# Table of surface energy and mean nearest-neighbour distance across films with (001) faces

The following table gives calculated surface energy and mean nearest-neighbour distance for 13 films with (001) faces. The calculations used SevenNet-0 and were carried out in SevenNet.

```
crystal       crystal structure    film  surface energy (J/m²)  mean nearest-neighbour distance (Å)
FeAs4(001)                 C2/c  20.7 Å                  0.714                                2.302
CaO(001)              rock salt   7.2 Å                  0.619                                2.378
In(001)                     bcc  17.2 Å                  0.287                                3.262
LiNbO3(001)                C2/c  14.7 Å                  1.686                                1.900
GeO2(001)              P4_12_12   7.3 Å                  1.354                                1.723
Pd(001)                     fcc  11.7 Å                  1.244                                2.743
NbC(001)              rock salt   8.9 Å                  1.437                                2.113
Ca3AsN(001)                Pnma   6.6 Å                  0.582                                2.440
CoNiSi2(001)               P2_1  17.9 Å                  0.907                                2.310
ZrRuP(001)                 Pnma  10.9 Å                  1.624                                2.483
AuSn4(001)                 Ccce  10.0 Å                  0.233                                2.810
CaSe(001)             rock salt   5.9 Å                  0.319                                2.929
Mg2Ag(001)               I4/mmm  15.1 Å                  0.463                                2.875
```

The largest mean nearest-neighbour distance in the table belongs to In(001), and the smallest mean nearest-neighbour distance belongs to GeO2(001). The table shows an inverse tendency between surface energy and mean nearest-neighbour distance. A higher surface energy mostly comes with a smaller mean nearest-neighbour distance. A counterexample: ZrRuP(001) (surface energy 1.624 J/m², mean nearest-neighbour distance 2.483 Å) and FeAs4(001) (surface energy 0.714 J/m², mean nearest-neighbour distance 2.302 Å). The surface energy of ZrRuP(001) is higher, yet its mean nearest-neighbour distance is larger.